# Calculated elastic constant C33 and shear modulus for crystals that contain strontium

We calculated elastic constant C33 and shear modulus for 8 crystals that contain strontium with PET-OMat-S in UPET, and the results are collected in the table below.

| crystal | structure | C33 (GPa) | shear modulus (GPa) |
|---|---|---|---|
| SrTi2Si2 | P-3m1 | 83.38 | 16.42 |
| SrTiNi2P2 | R3m | 130.55 | 42.70 |
| RbKSr6 | P-6m2 | 20.04 | 4.30 |
| Sr2MnSnO6 | P4/mmm | 274.73 | 88.44 |
| Sr2Cd5Pt5 | P-6m2 | 159.26 | 31.11 |
| SrAg2As2 | P4/nmm | 89.94 | 17.62 |
| SrLiP | P-62m | 96.71 | 27.72 |
| SrCaS2 | P4/mmm | 112.90 | 35.13 |

Of all the crystals listed, Sr2MnSnO6 has the highest shear modulus (88.44 GPa) and RbKSr6 the lowest (4.30 GPa). Sorting by shear modulus mostly sorts by elastic constant C33 as well: crystals with a higher shear modulus generally show a higher elastic constant C33. SrTiNi2P2 and Sr2Cd5Pt5 are a case where it does not hold. SrTiNi2P2 has 42.70 GPa for shear modulus and Sr2Cd5Pt5 has 31.11 GPa, yet the elastic constant C33 of SrTiNi2P2 is lower, at 130.55 GPa against 159.26 GPa.